Calculations with r2SCAN+D3(BJ)-ATM in the unnamed code give the density, elastic constant C44, elastic constant C13 and elastic constant C33 of the 7 crystals that contain barium shown in the table.

```
crystal             density (g/cm³)  C44 (GPa)  C13 (GPa)  C33 (GPa)
Ba2ZrHfO6 (P4/mmm)             7.26       95.6      86.66     336.60
Ba2NbAlO6 (P4/mmm)             6.37      130.9     111.59     248.08
Ba2TaAlO6 (P4/mmm)             7.52      134.6     111.91     245.87
Ba2AlSbO6 (P4/mmm)             6.76      135.1     102.79     221.21
KBa4P3O (I4/mcm)               4.42       19.6      20.89      71.71
KBa4Sb3O (I4/mcm)              4.96       20.4      17.96      51.84
KBa4Bi3O (I4/mcm)              6.03       19.6      16.65      47.29
```

The density broadly follows the elastic constant C44: crystals whose elastic constant C44 is higher mostly have a higher density. The tendency does not hold for Ba2NbAlO6 and Ba2ZrHfO6: the elastic constant C44 of Ba2NbAlO6 is higher (130.9 GPa against 95.6 GPa), while its density is lower (6.37 g/cm³ against 7.26 g/cm³).

Crystals that contain potassium, 3 in number, average a density of 5.14 g/cm³, the others 6.98 g/cm³. KBa4P3O has the lowest density (4.42 g/cm³), and Ba2TaAlO6 the highest (7.52 g/cm³).